The minimum optical phonon frequency and density of 15 crystals that contain antimony were determined by MACE-MPA-0 calculations in MACE 0.3.16 and are presented below.

```
crystal       structure  min. optical phonon at Γ (cm⁻¹)  density (g/cm³)
B4Sb2AsN            R3m                           -336.3              5.4
Ge3Sb2Te3Se3       C2/m                            -86.3              5.9
La2SbTe3         P4/nmm                            -71.5              6.8
Al2In3Sb4P          R3m                             28.3              4.8
Y2Pt2SbP            R3m                             35.2              8.9
GaIn2SbN4          P3m1                             40.4              6.2
LuSbO4           I4_1/a                             49.6              8.1
In2SbP            P-4m2                             53.7              5.1
GaInSbAs           Pmm2                             55.0              5.3
GaSbN2              R3m                             60.3              5.3
In5SbP4             I-4                             62.8              4.8
Mn2NiPdSb2          R3m                             69.0              7.7
NiAuSnSb           P3m1                             71.4             10.0
LaLuBiSb            R3m                             90.3              8.2
TiMnSbAs           P3m1                            132.1              6.6
```

Averaged over the 5 crystals that contain indium, the density is 5.2 g/cm³. The other crystals average 7.3 g/cm³. The minimum optical phonon frequency and the density do not appear to be correlated in any systematic way for these crystals.

Negative entries in the table of phonon frequencies correspond to imaginary frequencies. Their presence shows that the structure, as given, is unstable.